Table of change in volume per atom, distance to the site's neighbours and gap between filled and empty levels for point defects in crystals that contain zinc

Here the calculated change in volume per atom, distance to the site's neighbours and gap between filled and empty levels are shown for 11 point defects in crystals that contain zinc. The values come from r2SCAN+D4 calculations carried out in the unnamed plane-wave code.

| crystal | crystal structure | defect | change in volume (%) | mean distance to neighbours (Å) | gap between filled and empty levels (eV) |
|---|---|---|---|---|---|
| Zn7TeSe2S4 | R3m | Bi-doped, cell of 42 atoms | 2.3 | 2.8612 | 0.00 |
| Zn3CdTe4 | Pm | 8.33% Al | 1.2 | 2.6624 | 0.00 |
| ZnCu2SiSe4 | Pmn2_1 | 25% Cd | 1.5 | 2.6298 | 0.94 |
| ZnBeTe2 | I-42d | B-doped, cell of 32 atoms | −1.9 | 2.4338 | 0.00 |
| ZnCdSi2P4 | I-4 | Ga-doped, cell of 40 atoms | 0.0 | 2.3926 | 0.00 |
| Mg2Zn3S5 | R3m | Li-doped, cell of 40 atoms | −0.8 | 2.3623 | 0.00 |
| Zn2In2S5 | R3m | Se-doped, cell of 36 atoms | 0.6 | 2.3346 | 0.38 |
| ZnAl2O4 | spinel | Se-doped, cell of 28 atoms | 6.0 | 2.3086 | 2.94 |
| InGaZnO4 | R3m | As-doped, cell of 28 atoms | 0.8 | 2.2367 | 1.54 |
| ZnSiO3 | Ibam | Mg-doped, cell of 40 atoms | −0.1 | 1.9228 | 4.15 |
| ZnSe2O5 | Pbcn | N-doped, cell of 32 atoms | 0.2 | 1.8333 | 0.61 |

As a general tendency, the gap between filled and empty levels and the distance to the site's neighbours move in opposite directions: crystals whose gap between filled and empty levels is larger usually have a smaller distance to the site's neighbours. This does not hold for ZnCu2SiSe4 with 25% Cd and Li-doped Mg2Zn3S5. Although ZnCu2SiSe4 with 25% Cd has the larger gap between filled and empty levels of the two (0.94 eV against 0.00 eV), its distance to the site's neighbours is larger, at 2.6298 Å against 2.3623 Å. The 4 crystals that contain oxygen have a mean gap between filled and empty levels of 2.31 eV, against 0.19 eV for the rest.